Results for films that contain iodine: band gap and ionisation energy

All values in the table were calculated with PBE+D3(BJ) using VASP 6.6.1. They cover the band gap and ionisation energy of 8 films that contain iodine. All calculations start from structures previously relaxed with PBEsol.

```
crystal        crystal structure                     film  band gap (eV)  ionisation energy (eV)
BaSrPI(11-20)                R3m                    9.2 Å            1.3                    3.24
Cu5I2Cl3(110)                  –    9 Å, I at the surface            0.9                    4.57
AgAsPI(110)                 Pmm2                    5.5 Å            0.4                    4.75
CsI(110)               CsCl type                   12.7 Å            3.5                    4.93
Hg2AsI(11-20)                R3m                    9.0 Å            1.4                    5.19
NaI(110)                       –  11 Å, Na at the surface            3.2                    5.54
Na3Ag2I5(110)                  –  11 Å, Ag at the surface            1.8                    6.22
BaIF(100)                 P4/nmm                    4.6 Å            4.1                    6.39
```

BaIF(100) marks the upper end of the ionisation energy range with 6.39 eV, and BaSrPI(11-20) the lower end with 3.24 eV. Crystals with a larger band gap tend to have a higher ionisation energy as well. BaSrPI(11-20) has a larger band gap than AgAsPI(110), 1.3 eV against 0.4 eV, but a lower ionisation energy, 3.24 eV against 4.75 eV. This runs against the trend. CsI(110) and Na3Ag2I5(110) also depart from the trend. The band gap of CsI(110) is larger, 3.5 eV compared with 1.8 eV, but its ionisation energy of 4.93 eV is lower than the 6.22 eV of Na3Ag2I5(110).